### Results for crystals of space group Cm: minimum direct gaps

The table lists the minimum direct gaps of 12 crystals of space group Cm, as calculated with PBE0 in VASP. The crystal structures had been relaxed with r2SCAN before these calculations. The mean atomic mass is given by the formula of each crystal and does not come from the calculations.

| crystal | mean atomic mass (u) | minimum direct gap (eV) |
|---|---|---|
| YScC3N6 | 23.1 | 4.2 |
| GaB3P4 | 28.3 | 2.3 |
| CaVAsO6 | 29.1 | 4.7 |
| AlIn5N6 | 57.1 | 1.6 |
| Hf2Ti2SeS7 | 63.0 | 1.5 |
| AlIn5P6 | 65.6 | 2.4 |
| GaIn3P4 | 67.3 | 2.2 |
| Ca4IBr7 | 70.5 | 5.9 |
| AlIn5As6 | 87.6 | 1.3 |
| Ga6Sb5As | 91.8 | 1.1 |
| Ge3SnTe4 | 105.9 | 1.4 |
| AlIn5Sb6 | 111.0 | 1.1 |

The series AlIn5N6 1.6 eV, AlIn5P6 2.4 eV, AlIn5As6 1.3 eV, AlIn5Sb6 1.1 eV exchanges one element for the next member of its group, but the minimum direct gap does not change monotonically along it. In most cases, the crystals with a higher mean atomic mass are those with a smaller minimum direct gap. The tendency does not hold for every pair. For Ca4IBr7, the mean atomic mass is higher than for GaB3P4 (70.5 u and 28.3 u), but the minimum direct gap is larger (5.9 eV and 2.3 eV).

Not all of the crystals considered here are necessarily accessible, since calculations of this kind do not decide that, and some exist only on paper.